### Density and band gap across a set of crystals that contain copper

VASP was used with SCAN+rVV10 to calculate density and band gap. The calculations cover 16 crystals that contain copper. The table below gives the results.

| crystal | structure | density (g/cm³) | band gap (eV) |
|---|---|---|---|
| AlCu3 | Fm-3m | 7.68 | 0.00 |
| CuPt3 | P4/mmm | 19.43 | 0.00 |
| Cu5Ag | P4/mmm | 9.66 | 0.00 |
| CuAg | R-3m | 9.99 | 0.00 |
| Cu2Si | P-62m | 7.28 | 0.00 |
| HfCuN2 | P3m1 | 9.76 | 0.00 |
| MnCu3 | Cu3Au type | 8.36 | 0.00 |
| Cu2O | Pn-3m | 6.25 | 0.81 |
| GaCuTeS | Cc | 5.48 | 0.84 |
| GaCuS2 | I-42d | 4.47 | 1.21 |
| Al3CuAs2Se2 | P-4m2 | 4.27 | 1.33 |
| MgCu2SiSe3S | Cm | 4.50 | 1.46 |
| Al3CuAs2S2 | P-4m2 | 3.67 | 1.58 |
| Na2CuPS4 | I-4 | 2.75 | 2.45 |
| Li2CuPS4 | I-4 | 2.70 | 2.46 |
| LaCuO2 | R-3m | 5.45 | 2.81 |

Crystals with a higher density mostly have a smaller band gap. Compare LaCuO2 with Al3CuAs2Se2. The density is 5.45 g/cm³ for LaCuO2 and 4.27 g/cm³ for Al3CuAs2Se2, so it is higher for LaCuO2. The band gap is 2.81 eV for LaCuO2 and 1.33 eV for Al3CuAs2Se2, which is larger for LaCuO2. Consider the 6 crystals that contain sulfur. Their band gap averages 1.67 eV. The remaining crystals average 0.49 eV. Compare GaCuTeS with LaCuO2. Their density values, 5.48 g/cm³ and 5.45 g/cm³, are nearly the same. Their band gap values, 0.84 eV and 2.81 eV, are clearly different.